Crystals with the hcp structure: calculated lattice parameter a, elastic constant C33 and basal-plane phonon-limited resistivity at 300 K

For 7 crystals with the hcp structure, the lattice parameter a, elastic constant C33 and basal-plane phonon-limited resistivity at 300 K were calculated with r2SCAN. The program used was the unnamed code. The table below shows the results.

```
crystal  a (Å)  C33 (GPa)  basal-plane phonon-limited resistivity at 300 K (μΩ cm)
Sc        3.33         97                                                       85
Lu        3.50         90                                                       73
Zr        3.24        170                                                       45
Os        2.74        886                                                        9
Ru        2.70        700                                                        7
Be        2.27        397                                                        3
Na        3.76         16                                                        3
```

When the crystals are compared by lattice parameter a, those with a larger lattice parameter a mostly have a lower elastic constant C33. Os and Be do not follow this tendency. Os has the larger lattice parameter a (2.74 Å against 2.27 Å), but its elastic constant C33 is higher (886 GPa against 397 GPa).